# Computed density, mean nearest-neighbour distance and maximum atomic spin moment of crystals of two elements

For 7 crystals of two elements we compute the density, mean nearest-neighbour distance and maximum atomic spin moment with PBE+D3(BJ) in the unnamed plane-wave code. The table gives the values.

| crystal | structure | density (g/cm³) | mean nearest-neighbour distance (Å) | max. spin moment of an atom (μB) |
|---|---|---|---|---|
| NiCl2 | R-3m | 3.64 | 2.39 | 1.47 |
| CuCl2 | C2/m | 3.42 | 2.28 | 0.52 |
| VS2 | Pa-3 | 3.92 | 2.26 | 2.16 |
| CoS | P4/nmm | 5.01 | 2.17 | 0.37 |
| CrI3 | P3_112 | 5.46 | 2.71 | 2.92 |
| MnS | P4/nmm | 4.49 | 2.23 | 1.24 |
| CrF2 | P2_1/c | 3.76 | 1.98 | 3.06 |

The largest value of the maximum atomic spin moment belongs to CrF2 (3.06 μB) and the smallest to CoS (0.37 μB). The mean nearest-neighbour distance does not follow the maximum atomic spin moment in any clear way across these crystals.